Here are 9 crystals that contain indium with their band gaps. The values come from r2SCAN+D3(BJ) calculations run in GPAW. The crystal structures were relaxed beforehand with a different method, PBE+D3(BJ). The mean atomic mass isn't a calculated result. It follows directly from the formula.

```json
[
  {"crystal": "GaInTeSe (P-6m2)", "mean atomic mass (u)": 97.78, "band gap (eV)": 0.66},
  {"crystal": "MgIn2Se4 (spinel)", "mean atomic mass (u)": 81.40, "band gap (eV)": 1.51},
  {"crystal": "GaInS2 (P-3m1)", "mean atomic mass (u)": 62.17, "band gap (eV)": 1.42},
  {"crystal": "In2Te3 (R-3m)", "mean atomic mass (u)": 122.49, "band gap (eV)": 0.00},
  {"crystal": "GaInS2 (Pm)", "mean atomic mass (u)": 62.17, "band gap (eV)": 1.42},
  {"crystal": "InTe (rock salt)", "mean atomic mass (u)": 121.21, "band gap (eV)": 0.00},
  {"crystal": "LiInO2 (P4/nmm)", "mean atomic mass (u)": 38.44, "band gap (eV)": 1.65},
  {"crystal": "Ga2In6Se5S3 (Pm)", "mean atomic mass (u)": 82.46, "band gap (eV)": 0.96},
  {"crystal": "InBiPCl (R3m)", "mean atomic mass (u)": 97.56, "band gap (eV)": 0.00}
]
```

The mean band gap is 0.22 eV among the 3 crystals that contain tellurium and 1.16 eV among the remaining ones. Broadly, the crystals with a higher mean atomic mass are the ones with a smaller band gap, though there are exceptions. It doesn't hold for MgIn2Se4 and GaInS2 (P-3m1). With 81.40 u against 62.17 u, MgIn2Se4 has the higher mean atomic mass of the two, yet its band gap (1.51 eV) is larger than that of GaInS2 (P-3m1) (1.42 eV).